### Gap between filled and empty levels and defect formation energy of point defects in crystals that contain silicon

PBE calculations with Quantum ESPRESSO were performed for 10 point defects in crystals that contain silicon, and the resulting gap between filled and empty levels and defect formation energy are given in the table.

| crystal | crystal structure | defect | gap between filled and empty levels (eV) | defect formation energy (eV) |
|---|---|---|---|---|
| Si3GeSn2N8 | Pm | Si vacancy (site 2 of 3), cell of 27 atoms | 0.00 | 10.691 |
| Si5Ge3 | R3m | Ge vacancy (site 3 of 3), cell of 31 atoms | 0.00 | 3.265 |
| SiGe3 | P3m1 | Si-on-Ge antisite (next to 3 Ge and 1 Si), cell of 36 atoms | 0.00 | -0.116 |
| Si2Ge3SnN8 | Pm | N-on-Ge antisite (site 2 of 3), cell of 28 atoms | 0.00 | 7.635 |
| Si14GeSn | P-42m | Si vacancy (site 4 of 5), cell of 31 atoms | 0.00 | 2.288 |
| Ge2SiN4 | I-42d | Si vacancy, cell of 27 atoms | 0.18 | 10.054 |
| SiC | P6_3mc | Si-on-C antisite (site 2 of 2), cell of 32 atoms | 0.56 | 5.205 |
| SnSiO4 | I4_1/amd | Si-on-Sn antisite, cell of 36 atoms | 1.53 | -0.087 |
| SiGeO4 | Cmmm | O vacancy (next to 2 Ge and 1 Si), cell of 47 atoms | 2.75 | 4.167 |
| SiO2 | P4_12_12 | O interstitial, cell of 25 atoms | 4.41 | 1.912 |

No clear relation between gap between filled and empty levels and defect formation energy is apparent in this set. When the crystals are divided according to whether they contain oxygen, mean gaps between filled and empty levels of 2.90 eV (for the 3 that do) and 0.11 eV (for the others) are obtained. The defect energies are calculated for neutral defects, with atoms exchanged with the pure elements.